# Mean nearest-neighbour distance, band gap and density for a set of crystals of space group R3m

For 7 crystals of space group R3m, the table gives mean nearest-neighbour distance, band gap and density. The values come from r2SCAN+rVV10 calculations run in the unnamed plane-wave code.

```
crystal,mean nearest-neighbour distance (Å),band gap (eV),density (g/cm³)
MgSiN2,1.7772,2.13,3.106
AlSbO3,1.8880,3.53,5.798
ScAlSb2O6,1.9523,3.64,5.320
Sc3AlGaN5,2.1579,1.08,4.866
AlGa3As2P2,2.3809,1.55,4.356
Al2AsP,2.3902,1.68,3.078
CuPdSiGe3,2.4737,0.00,6.861
```

On the whole, mean nearest-neighbour distance runs against band gap: where the band gap is larger, the mean nearest-neighbour distance tends to be smaller. The trend does not hold for ScAlSb2O6 and MgSiN2. Although the band gap of ScAlSb2O6 is larger (3.64 eV versus 2.13 eV), its mean nearest-neighbour distance is larger (1.9523 Å versus 1.7772 Å). CuPdSiGe3 and MgSiN2 mark the two ends of the range in mean nearest-neighbour distance, with 2.4737 Å and 1.7772 Å.